### Calculated lattice parameter a and density across crystals with the zinc-blende structure that contain germanium

Using rSCAN in GPAW, we calculated the lattice parameter a and density of 8 crystals with the zinc-blende structure that contain germanium, and the results are listed below. For mean atomic mass, the formula is all that is needed, so this column is not a calculated property.

| crystal | a (Å) | density (g/cm³) | mean atomic mass (u) |
|---|---|---|---|
| SiGe | 5.554 | 3.905 | 50.4 |
| TiGe | 5.815 | 4.070 | 60.2 |
| GaGe | 5.726 | 5.036 | 71.2 |
| InGe | 6.135 | 5.391 | 93.7 |
| GeSn | 6.122 | 5.540 | 95.7 |
| GeC | 4.570 | 5.890 | 42.3 |
| GePb | 6.341 | 7.291 | 139.9 |
| PtGe | 5.566 | 10.313 | 133.9 |

For lattice parameter a, the extremes are GePb (6.341 Å), with the largest value, and GeC (4.570 Å), with the smallest value. On the whole, lattice parameter a and mean atomic mass go together here: where the lattice parameter a is larger, the mean atomic mass is usually higher too.

Counterexample: TiGe, lattice parameter a 5.815 Å, mean atomic mass 60.2 u, against PtGe, lattice parameter a 5.566 Å, mean atomic mass 133.9 u. The lattice parameter a is larger for TiGe, the mean atomic mass lower. A similar lattice parameter a does not guarantee a similar mean atomic mass. For SiGe the values are 5.554 Å and 50.4 u, for PtGe they are 5.566 Å and 133.9 u.